### Calculated band gap, lattice parameter a and density for crystals of space group I4_1md that contain silicon

This log entry collects the band gap, lattice parameter a and density of 8 crystals of space group I4_1md that contain silicon, calculated at the PBE level in Quantum ESPRESSO.

```
crystal     band gap (eV)  a (Å)  density (g/cm³)
HfSiO4                3.3   6.47             7.14
SnSiO4                2.2   6.47             5.64
TiSiO4                1.6   6.25             4.14
SiGeO4                2.7   6.17             5.13
TaMoSi2Ge2            0.0   4.68             8.80
LaAlSi                0.0   4.32             4.69
TiSiN                 0.0   4.24             4.36
LaNiSi                0.0   4.19             6.09
```

Sorting by band gap roughly sorts by lattice parameter a as well, with a larger band gap usually meaning a larger lattice parameter a. An exception is SiGeO4 against SnSiO4. Its band gap is larger (2.7 eV against 2.2 eV), yet its lattice parameter a is smaller (6.17 Å against 6.47 Å). Averaged over the 4 crystals that contain oxygen, the lattice parameter a is 6.34 Å. The remaining crystals average 4.36 Å.